For 20 crystals that contain copper I computed the densities of states near the Fermi level with PBE in Quantum ESPRESSO, and the results are collected in the table below. Before these calculations, all structures had been relaxed with PBEsol. The mean atomic mass column comes straight from the chemical formula rather than from the calculations.

```
crystal      structure  mean atomic mass (u)  DOS within 0.2 eV of the Fermi level (states/eV per atom)
Cu2NCl            P3m1                    44                                                       0.94
Nb2CuRu         P4/mmm                    88                                                       0.79
HfTiCuBi3         Pmm2                   153                                                       0.70
Zn2CuO3          I-4m2                    40                                                       0.67
La2CoCuSb4       P-4m2                   111                                                       0.67
NiCuSe2S2         P2/m                    57                                                       0.55
AlNiCu            Pmmm                    50                                                       0.43
CuSn            P6/mmm                    91                                                       0.41
Cu2SnBi          P-6m2                   114                                                       0.39
In2CoCu         P4/mmm                    88                                                       0.39
Al4NiCu2Ru        Pmmm                    49                                                       0.35
AlCuAg            Pmmm                    66                                                       0.35
In2Cu             C2/m                    98                                                       0.34
Mg3Cu5            C222                    49                                                       0.31
AlCu              R-3m                    45                                                       0.31
InCu2Au2          P3m1                   127                                                       0.29
Cu3Au       Cu3Au type                    97                                                       0.29
CuAsO2            P4mm                    43                                                       0.28
BaSrCuO3          Imm2                    56                                                       0.12
InCu3O2           R-3m                    56                                                       0.08
```

Cu2NCl has the highest density of states near the Fermi level in the table at 0.94 states/eV per atom, while InCu3O2 has the lowest at 0.08 states/eV per atom. In this table the mean atomic mass and the density of states near the Fermi level show no clear relation to each other. Taking only the 4 crystals that contain indium, the average density of states near the Fermi level is 0.28 states/eV per atom, compared with 0.47 states/eV per atom for those that do not. NiCuSe2S2 and InCu3O2 have nearly the same mean atomic mass (57 u and 56 u), yet their density of states near the Fermi level differs clearly, at 0.55 states/eV per atom and 0.08 states/eV per atom.